Maximum shift of a host atom, defect formation energy and outward shift of the neighbours in a set of point defects in crystals that contain copper

UPET was used with PET-MAD-S 1.6 for all entries. The table holds maximum shift of a host atom, defect formation energy and outward shift of the neighbours. It covers 13 point defects in crystals that contain copper.

| crystal | crystal structure | defect | max. shift of a host atom (Å) | defect formation energy (eV) | mean outward shift of neighbours (Å) |
|---|---|---|---|---|---|
| TiCu4As2P2 | P4/mmm | As-on-Ti antisite, cell of 36 atoms | 0.1 | 4.1 | 0.059 |
| Al7Cu | P2/m | Cu vacancy, cell of 31 atoms | 0.0 | 0.8 | 0.002 |
| MgCuO2 | I4_1/amd | Cu vacancy, cell of 31 atoms | 0.2 | 1.1 | 0.174 |
| Al6Cu5Ir | Pmmm | Cu vacancy (next to 8 Al), cell of 23 atoms | 0.1 | 0.0 | -0.076 |
| Al6Cu2Ru | P-3m1 | Al-on-Ru antisite, cell of 36 atoms | 0.1 | 1.5 | 0.122 |
| Cu6PtRh | P-6m2 | Pt-on-Cu antisite (site 1 of 2), cell of 24 atoms | 0.1 | -0.1 | 0.031 |
| Sc3AlCu2 | P4/mmm | Al-on-Cu antisite, cell of 24 atoms | 0.1 | -0.3 | 0.056 |
| SrCuSb | P6_3/mmc | Sb-on-Cu antisite, cell of 24 atoms | 0.3 | 1.2 | 0.322 |
| CuTe2 | Pa-3 | Cu-on-Te antisite, cell of 24 atoms | 0.8 | 1.0 | 0.064 |
| Cu3Se2 | P-42_1m | Cu-on-Se antisite, cell of 30 atoms | 0.2 | 1.7 | 0.001 |
| Al2CuRh | P4/mmm | Rh-on-Cu antisite, cell of 32 atoms | 0.1 | -1.9 | -0.004 |
| BaCuAs | P6_3/mmc | As vacancy, cell of 23 atoms | 0.3 | 4.0 | 0.314 |
| ScCu2IN2 | P-6m2 | N vacancy, cell of 23 atoms | 0.6 | -0.7 | 0.370 |

Compare the outward shift of the neighbours with the maximum shift of a host atom. Crystals with a larger outward shift of the neighbours mostly have a larger maximum shift of a host atom too. This is a tendency, not a rule. Not every pair fits. The As-on-Ti antisite in TiCu4As2P2 has the larger outward shift of the neighbours, 0.059 Å compared with 0.001 Å for the Cu-on-Se antisite in Cu3Se2. Its maximum shift of a host atom, 0.1 Å, is smaller than the 0.2 Å of the Cu-on-Se antisite in Cu3Se2. The N vacancy in ScCu2IN2 has the largest outward shift of the neighbours in the table, at 0.370 Å. The Cu vacancy in Al6Cu5Ir has the smallest, at -0.076 Å.

The defects are neutral. Their energies refer to atoms exchanged with the pure elements.